# Calculated density of states near the Fermi level and work function of films with (110) faces

Calculated values of density of states near the Fermi level and work function are given for 17 films with (110) faces. All calculations were carried out in the unnamed code at the HSE06 level. Prior to these calculations, all structures were relaxed with r2SCAN.

```
crystal        crystal structure    film  DOS within 0.2 eV of the Fermi level (states/eV per atom)  work function (eV)
Zr4AgAu(110)              P4/mmm   6.9 Å                                                       1.03                3.74
Ta5RuW4(110)              P4/mmm   4.5 Å                                                       0.92                4.67
Ta4WMo5(110)              P4/mmm   4.5 Å                                                       0.88                4.57
Sc5NiAg4(110)             P4/mmm   4.6 Å                                                       0.76                3.38
Sc6As2S(110)                C2/m  14.1 Å                                                       0.74                3.41
Ta8Co(110)                I4/mmm  13.5 Å                                                       0.67                4.95
TiTa4Mo5(110)             P4/mmm   9.0 Å                                                       0.67                4.76
V2In(110)                 I4/mmm   8.9 Å                                                       0.61                4.56
MgNbPt2(110)              P4/mmm   8.1 Å                                                       0.53                4.47
Ti4CO(110)                I4_1md   9.9 Å                                                       0.52                3.35
Ta2Ni3(110)               P4/nmm   4.4 Å                                                       0.44                4.52
Al4GaCo5(110)             P4/mmm   8.0 Å                                                       0.31                4.71
Mn2Al(110)                I4/mmm   9.7 Å                                                       0.29                4.81
TaMoN(110)                P4/nmm  10.8 Å                                                       0.29                3.75
FeSi(110)              CsCl type   9.7 Å                                                       0.21                4.87
Y4HfN5(110)                 I4/m  21.3 Å                                                       0.19                1.81
VO2(110)                P4_2/mnm   9.6 Å                                                       0.08                6.10
```

When the crystals are ordered by work function, the values of the density of states near the Fermi level show no clear trend.